# Density, Debye temperature, minimum optical phonon frequency and Poisson's ratio of crystals of four elements from calculation

The table below collects the calculated density, Debye temperature, minimum optical phonon frequency and Poisson's ratio of 12 crystals of four elements, obtained with PET-OMAD-S in UPET 0.3.1.

<table>
<tr><th>crystal</th><th>density (g/cm³)</th><th>elastic Debye temperature (K)</th><th>min. optical phonon at Γ (cm⁻¹)</th><th>Poisson's ratio</th></tr>
<tr><td>Nb3VC2N2 (R3m)</td><td>7.71</td><td>622.71</td><td>102.4</td><td>0.31</td></tr>
<tr><td>Mg6TeSe3S2 (C2)</td><td>3.07</td><td>244.32</td><td>58.8</td><td>0.36</td></tr>
<tr><td>Hg2Pb6Se5S3 (Pm)</td><td>8.19</td><td>156.21</td><td>14.2</td><td>0.29</td></tr>
<tr><td>Ga2In2SbP3 (Cmm2)</td><td>4.91</td><td>283.92</td><td>52.3</td><td>0.29</td></tr>
<tr><td>Ga2BSbAs2 (P3m1)</td><td>5.55</td><td>335.85</td><td>50.4</td><td>0.25</td></tr>
<tr><td>ZrNbPd2Si4 (Pm)</td><td>6.89</td><td>340.01</td><td>75.6</td><td>0.37</td></tr>
<tr><td>MgZrGaRu (F-43m)</td><td>7.18</td><td>291.51</td><td>117.6</td><td>0.37</td></tr>
<tr><td>HfTiSi4N8 (Pm)</td><td>4.53</td><td>584.55</td><td>98.9</td><td>0.31</td></tr>
<tr><td>Li2TaNbSe6 (R-3)</td><td>6.09</td><td>282.94</td><td>−56.4</td><td>0.20</td></tr>
<tr><td>Al2GaPN2 (Cm)</td><td>3.78</td><td>635.36</td><td>164.2</td><td>0.26</td></tr>
<tr><td>WMoSi2Ge2 (Cmmm)</td><td>9.45</td><td>538.25</td><td>166.3</td><td>0.20</td></tr>
<tr><td>AlIn5As2N4 (Cm)</td><td>6.12</td><td>323.73</td><td>61.0</td><td>0.31</td></tr>
</table>

Of the crystals listed, WMoSi2Ge2 has the highest minimum optical phonon frequency, 166.3 cm⁻¹, and Li2TaNbSe6 the lowest, −56.4 cm⁻¹. A higher Debye temperature is, for the most part, accompanied by a higher minimum optical phonon frequency. Against this tendency, ZrNbPd2Si4 has a higher Debye temperature than MgZrGaRu (340.01 K against 291.51 K) but a lower minimum optical phonon frequency (75.6 cm⁻¹ against 117.6 cm⁻¹). For Ga2In2SbP3 and Li2TaNbSe6, the Debye temperature is close (283.92 K and 282.94 K), whereas the minimum optical phonon frequency is not (52.3 cm⁻¹ and −56.4 cm⁻¹). In the table of phonon frequencies, negative entries stand for imaginary frequencies, and an imaginary frequency indicates that the structure is not stable in this form.